### Calculated formation energy and mean nearest-neighbour distance across crystals that contain gallium

For 8 crystals that contain gallium, we calculate the formation energy and mean nearest-neighbour distance with PBE, running the calculations in VASP, and collect the results in the table below. Unlike the other columns, the mean atomic mass needs no calculation beyond the formula itself.

```
crystal       structure  formation energy (eV/atom)  mean atomic mass (u)  mean nearest-neighbour distance (Å)
Ga4In4Sb3As5       P3m1                       −0.19                  92.4                               2.6203
Ga4In2Sb3As3       P3m1                       −0.19                  91.5                               2.6133
GaIn3As4             Pm                       −0.24                  89.2                               2.5883
AlGa3Sb3As         Amm2                       −0.20                  84.5                               2.5974
GaInSbP           I-4m2                       −0.15                  84.3                               2.5657
MnGa4             Im-3m                       −0.18                  66.8                               2.4297
GaCu7              P2/m                       −0.02                  64.3                               2.5730
GaAlAs2            Ima2                       −0.41                  61.6                               2.4826
```

The mean nearest-neighbour distance ranges from 2.4297 Å for MnGa4 up to 2.6203 Å for Ga4In4Sb3As5. Crystals with a higher mean atomic mass mostly have a larger mean nearest-neighbour distance as well. Compare GaIn3As4 with AlGa3Sb3As. The mean atomic mass is higher for GaIn3As4, 89.2 u against 84.5 u, and still the mean nearest-neighbour distance of GaIn3As4 is smaller: 2.5883 Å against 2.5974 Å.

Some of these crystals exist only on paper, and calculations of this kind do not reveal which of them can be made.